### Calculated transverse speed of sound, elastic constant C11, formation energy and Poisson's ratio for crystals of space group P-43m

This table covers 18 crystals of space group P-43m. Their transverse speed of sound, elastic constant C11, formation energy and Poisson's ratio come from PET-MAD-S 1.6 calculations run in UPET 0.3.1.

```
crystal	transverse speed of sound (km/s)	C11 (GPa)	formation energy (eV/atom)	Poisson's ratio
GeSn4C3	2.84	148	0.77	0.2800
Si3SnC4	5.92	333	0.03	0.1781
In4AsN3	2.52	140	-0.01	0.3267
InB3P4	4.49	209	-0.02	0.2546
Hg4SeS3	1.28	60	-0.23	0.3890
Al3GaSb4	2.42	74	-0.25	0.2769
Ga4Sb3P	2.48	84	-0.26	0.2509
Ga4Sb3As	2.41	81	-0.27	0.2471
In4SbAs3	2.01	71	-0.32	0.3093
In4As3P	2.17	79	-0.38	0.3091
Al4SbAs3	3.09	95	-0.49	0.2512
NbCu3S4	2.56	94	-0.74	0.2269
Mg4HfN4	4.20	245	-0.95	0.2392
Zn4SeS3	2.72	98	-0.98	0.2991
Zr4PdPt3Ge4	2.29	189	-1.02	0.3421
Al4PN3	5.83	256	-1.13	0.2509
K4SnS4	2.14	40	-1.18	0.2621
Mg3ZnSe4	2.32	67	-1.31	0.3265
```

The highest elastic constant C11 in the table belongs to Si3SnC4, at 333 GPa, and the lowest to K4SnS4, at 40 GPa. Crystals with a higher transverse speed of sound mostly have a higher elastic constant C11 as well. NbCu3S4 and Zr4PdPt3Ge4 run against this tendency: NbCu3S4 has the higher transverse speed of sound (2.56 km/s against 2.29 km/s), yet its elastic constant C11 is lower, 94 GPa against 189 GPa. Averaged over the 3 crystals that contain nitrogen, the elastic constant C11 is 214 GPa, against 115 GPa for the rest.